For 9 crystals that contain silicon, we calculated the mean nearest-neighbour distance and density of states near the Fermi level with PBEsol, using the unnamed code. The results are collected in the following table. Keep in mind that the mean atomic mass comes from the chemical formula, not from the calculations.

```json
[
  {"crystal": "Zn2Si", "structure": "cubic Laves", "mean nearest-neighbour distance (Å)": 2.673, "mean atomic mass (u)": 52.95, "DOS within 0.2 eV of the Fermi level (states/eV per atom)": 0.38},
  {"crystal": "LaPt2Si2", "structure": "I4/mmm", "mean nearest-neighbour distance (Å)": 2.610, "mean atomic mass (u)": 117.05, "DOS within 0.2 eV of the Fermi level (states/eV per atom)": 0.61},
  {"crystal": "Hf2CuAuSi4", "structure": "P-4m2", "mean nearest-neighbour distance (Å)": 2.608, "mean atomic mass (u)": 91.23, "DOS within 0.2 eV of the Fermi level (states/eV per atom)": 0.40},
  {"crystal": "PtIrSi2", "structure": "P4/mmm", "mean nearest-neighbour distance (Å)": 2.602, "mean atomic mass (u)": 110.87, "DOS within 0.2 eV of the Fermi level (states/eV per atom)": 0.65},
  {"crystal": "Ti3V2WSi2", "structure": "Pm", "mean nearest-neighbour distance (Å)": 2.577, "mean atomic mass (u)": 60.69, "DOS within 0.2 eV of the Fermi level (states/eV per atom)": 1.13},
  {"crystal": "GdPt2Si2", "structure": "I4/mmm", "mean nearest-neighbour distance (Å)": 2.540, "mean atomic mass (u)": 120.72, "DOS within 0.2 eV of the Fermi level (states/eV per atom)": 0.65},
  {"crystal": "Ti2IrRuSi4", "structure": "Pm", "mean nearest-neighbour distance (Å)": 2.409, "mean atomic mass (u)": 62.67, "DOS within 0.2 eV of the Fermi level (states/eV per atom)": 0.61},
  {"crystal": "Co3W3Si2GeSn", "structure": "Pm", "mean nearest-neighbour distance (Å)": 2.325, "mean atomic mass (u)": 97.58, "DOS within 0.2 eV of the Fermi level (states/eV per atom)": 0.64},
  {"crystal": "Co3PdSi2Ge2", "structure": "Pm", "mean nearest-neighbour distance (Å)": 2.304, "mean atomic mass (u)": 60.58, "DOS within 0.2 eV of the Fermi level (states/eV per atom)": 0.40}
]
```

Of all crystals here, Co3PdSi2Ge2 comes out with the smallest mean nearest-neighbour distance, 2.304 Å. At the other end is Zn2Si, with 2.673 Å. Knowing the density of states near the Fermi level of a crystal here does not tell you much about its mean nearest-neighbour distance. Whether all of these crystals can be made is not something these calculations answer. A few of them are known only on paper.